The following table contains calculated values of the change in volume per atom and distance to the site's neighbours for 6 point defects in crystals that contain selenium. The calculations were carried out in GPAW 26.7.0 with PBE+D3(BJ).

| crystal | crystal structure | defect | change in volume (%) | mean distance to neighbours (Å) |
|---|---|---|---|---|
| NbWSe2S2 | P-6m2 | 12.5% Br | 0.418 | 2.6439 |
| WSe2 | Pmn2_1 | 12.5% Sb | 0.630 | 2.8054 |
| NbSeS | P-6m2 | Ta-doped, cell of 24 atoms | 0.131 | 2.4748 |
| SiSe2 | Ibam | Fe-doped, cell of 36 atoms | -1.446 | 2.3429 |
| HfPtSe4 | P-3m1 | Sn-doped, cell of 24 atoms | 3.266 | 2.6830 |
| WMoSe4 | C2/m | Bi-doped, cell of 24 atoms | 5.067 | 2.7576 |

A larger change in volume per atom tends to go with a larger distance to the site's neighbours in this table. Sn-doped HfPtSe4 and WSe2 with 12.5% Sb run against this tendency. Although Sn-doped HfPtSe4 has the larger change in volume per atom (3.266 %, compared with 0.630 % for WSe2 with 12.5% Sb), its distance to the site's neighbours of 2.6830 Å is smaller than the 2.8054 Å of WSe2 with 12.5% Sb. The largest change in volume per atom in the table is found for Bi-doped WMoSe4 (5.067 %), the smallest for Fe-doped SiSe2 (-1.446 %).